Density and mean nearest-neighbour distance in crystals of 5 elements, calculated values

The table holds 11 crystals of 5 elements. It lists their density and mean nearest-neighbour distance. VASP was used to compute these with r2SCAN. The mean atomic mass does not come from the calculations. The formula fixes it.

| crystal | density (g/cm³) | mean atomic mass (u) | mean nearest-neighbour distance (Å) |
|---|---|---|---|
| Cs2Sn2IBr4Cl (P4/mmm) | 4.04 | 99 | 3.12 |
| Sn5Pb3Te4Se2S2 (P1) | 6.66 | 122 | 2.87 |
| Rb2KAsCl5F (I4mm) | 2.72 | 48 | 2.60 |
| AlIn7Sb3As2P3 (Pm) | 5.14 | 90 | 2.57 |
| Al3Ga6In2SbP12 (C2) | 3.88 | 51 | 2.38 |
| CsRbKCrF6 (F-43m) | 3.98 | 42 | 2.23 |
| Ba4Zr2HfTiO12 (I4mm) | 6.71 | 58 | 2.22 |
| Ba4ZrHf2TiO12 (P4/mmm) | 7.28 | 62 | 2.21 |
| BaCaScNbO6 (R3) | 5.11 | 41 | 2.11 |
| RbKAl2Ge2O8 (P3) | 3.39 | 32 | 1.93 |
| Na3MnAsCO7 (P2_1/m) | 3.34 | 25 | 1.75 |

The mean nearest-neighbour distance ranges from 1.75 Å to 3.12 Å. The low end is Na3MnAsCO7. The high end is Cs2Sn2IBr4Cl. Crystals with a larger mean nearest-neighbour distance mostly have a higher mean atomic mass as well. This is a tendency, not a strict rule. Compare Rb2KAsCl5F with Ba4ZrHf2TiO12. The mean nearest-neighbour distance is larger for Rb2KAsCl5F, at 2.60 Å against 2.21 Å. The mean atomic mass of Rb2KAsCl5F, 48 u, is nevertheless lower than that of Ba4ZrHf2TiO12, 62 u. Calculations of this kind do not show whether all of these crystals can be made. Some exist only on paper.